**Crystals of space group P-3m1 that contain tin compared by densities of states near the Fermi level**

For 9 crystals of space group P-3m1 that contain tin, the densities of states near the Fermi level were calculated with r2SCAN in the unnamed code. The results are listed in the table below. All calculations used structures previously relaxed with PBE. Unlike the calculated properties, the mean atomic mass requires nothing beyond the formula.

| crystal | mean atomic mass (u) | DOS within 0.2 eV of the Fermi level (states/eV per atom) |
|---|---|---|
| Cu2GeSnO4 | 48 | 0.329 |
| CdCu2SnO4 | 53 | 0.371 |
| Ni2CuAuSn2 | 103 | 0.300 |
| CuAuPd2Sn2 | 118 | 0.264 |
| CuAg2AuSn2 | 119 | 0.336 |
| MgCu2SnS4 | 50 | 0.613 |
| NbSn2O6 | 47 | 0.335 |
| Ge2Sn | 88 | 0.064 |
| Co2CuAuSn2 | 103 | 0.684 |

Sorted by mean atomic mass, the crystals show no systematic order in density of states near the Fermi level. The density of states near the Fermi level is highest for Co2CuAuSn2 (0.684 states/eV per atom) and lowest for Ge2Sn (0.064 states/eV per atom).